Results for films that contain gallium: minimum direct gap and ionisation energy

For 11 films that contain gallium, the minimum direct gap and ionisation energy were calculated with PBEsol, using Quantum ESPRESSO 7.5. The results are given in the table below.

```json
[
  {"crystal": "ScAlGa2O6(100)", "crystal structure": "–", "film": "12 Å, Sc at the surface", "minimum direct gap (eV)": 3.473, "ionisation energy (eV)": 6.55},
  {"crystal": "Al3Ga2InN6(010)", "crystal structure": "Cm", "film": "9.6 Å", "minimum direct gap (eV)": 2.096, "ionisation energy (eV)": 6.09},
  {"crystal": "AlGaO3(110)", "crystal structure": "C2/m", "film": "11.6 Å", "minimum direct gap (eV)": 2.008, "ionisation energy (eV)": 5.93},
  {"crystal": "Al3Ga2As4P(100)", "crystal structure": "I-4m2", "film": "4.0 Å", "minimum direct gap (eV)": 1.845, "ionisation energy (eV)": 5.48},
  {"crystal": "Ga4SbAs3(010)", "crystal structure": "Cm", "film": "4.1 Å", "minimum direct gap (eV)": 1.572, "ionisation energy (eV)": 5.37},
  {"crystal": "GaAlP2(010)", "crystal structure": "Pmc2_1", "film": "13.3 Å", "minimum direct gap (eV)": 1.523, "ionisation energy (eV)": 5.43},
  {"crystal": "Al2Ga2SbP2Cl3(100)", "crystal structure": "–", "film": "10 Å, Sb at the surface", "minimum direct gap (eV)": 1.381, "ionisation energy (eV)": 5.08},
  {"crystal": "Al2GaP2N(100)", "crystal structure": "Imm2", "film": "3.6 Å", "minimum direct gap (eV)": 1.246, "ionisation energy (eV)": 5.40},
  {"crystal": "Al2Ga2In2As3P3(100)", "crystal structure": "–", "film": "8 Å, P at the surface", "minimum direct gap (eV)": 1.098, "ionisation energy (eV)": 5.22},
  {"crystal": "Ga4InSbAs4(11-20)", "crystal structure": "R3m", "film": "8.3 Å", "minimum direct gap (eV)": 1.009, "ionisation energy (eV)": 4.85},
  {"crystal": "Ga5Sb3As2(100)", "crystal structure": "–", "film": "8 Å, As at the surface", "minimum direct gap (eV)": 0.708, "ionisation energy (eV)": 4.70}
]
```

In most cases, a larger minimum direct gap goes together with a higher ionisation energy. One exception: Ga4SbAs3(010) has a larger minimum direct gap than GaAlP2(010) (1.572 eV against 1.523 eV), while the ionisation energy of Ga4SbAs3(010) is lower (5.37 eV against 5.43 eV). Of the crystals in the table, ScAlGa2O6(100) has the largest minimum direct gap, at 3.473 eV, and Ga5Sb3As2(100) has the smallest, at 0.708 eV. Splitting the table by whether the crystals contain aluminium gives 8 crystals with a mean minimum direct gap of 1.834 eV, and a mean of 1.096 eV for the rest.